Electron affinity and band gap across films with (001) faces

For 11 films with (001) faces, the electron affinity and band gap were calculated with LDA. The calculations were run in SIESTA 5.4.2, and the results are collected in the table below. The geometries used here come from an earlier relaxation with r2SCAN.

```
crystal       crystal structure             film  electron affinity (eV)  band gap (eV)
KTcO4(001)               I4_1/a            9.4 Å                     4.3           3.41
YNbO4(001)                 P2/c            7.9 Å                     3.8           3.49
MgHf2O5(001)               Cmcm           10.4 Å                     1.8           3.79
TiO2(001)                rutile            5.9 Å                     4.2           2.62
Na3SbS4(001)              I-43m           10.7 Å                     4.2           1.98
In2O3(001)                 C2/m           13.2 Å                     6.1           0.61
LiNbO3(001)                C2/c           19.6 Å                     3.6           2.63
Si3Sn(001)                 Cmcm  8.0 Å, H-capped                     3.7           1.11
Al4GeO8(001)               C2/m           15.1 Å                     4.9           2.00
Ge2SnO6(001)               C2/c            7.9 Å                     6.4           0.88
MgTe(001)             rock salt           11.9 Å                     4.5           0.67
```

The table shows a tendency for the band gap to decrease as the electron affinity increases. KTcO4(001) and Si3Sn(001) run against this tendency. KTcO4(001) has the larger electron affinity (4.3 eV against 3.7 eV), yet its band gap is larger (3.41 eV against 1.11 eV). YNbO4(001) and LiNbO3(001) likewise do not follow the tendency. With 3.8 eV, YNbO4(001) has a larger electron affinity than LiNbO3(001), which reaches 3.6 eV. The band gap of YNbO4(001) is nonetheless larger, at 3.49 eV against 2.63 eV. The electron affinity ranges from 1.8 eV for MgHf2O5(001) to 6.4 eV for Ge2SnO6(001).